This exercise uses calculated data for 6 films that contain phosphorus. The table gives ionisation energy, electron affinity and minimum direct gap, obtained with AM05 in Quantum ESPRESSO 7.5. Before these calculations, all structures had been relaxed with PBE.

```
crystal         crystal structure                    film  ionisation energy (eV)  electron affinity (eV)  minimum direct gap (eV)
Al5As3P2(110)                   –  10 Å, P at the surface                   5.358                   4.571                    1.225
Al6As5P(10-10)               P31m                  18.1 Å                   5.269                   3.812                    1.617
GaBPN(11-20)                  R3m                   9.6 Å                   5.017                   4.152                    0.865
AlP(10-10)               wurtzite                  10.1 Å                   5.619                   3.842                    1.876
Al2GaAs2P(010)                 Cm                  10.0 Å                   5.242                   4.398                    1.210
Al2InAs2P(100)               Imm2                   8.2 Å                   5.236                   4.037                    1.534
```

The ionisation energy ranges from 5.017 eV for GaBPN(11-20) to 5.619 eV for AlP(10-10). So AlP(10-10) has the highest value, and GaBPN(11-20) has the lowest. A tendency appears when we sort by the ionisation energy. As the ionisation energy becomes higher, the minimum direct gap mostly becomes larger. Al5As3P2(110) and Al6As5P(10-10) run against this tendency. Although Al5As3P2(110) has the higher ionisation energy (5.358 eV, compared with 5.269 eV for Al6As5P(10-10)), its minimum direct gap of 1.225 eV is smaller than the 1.617 eV of Al6As5P(10-10).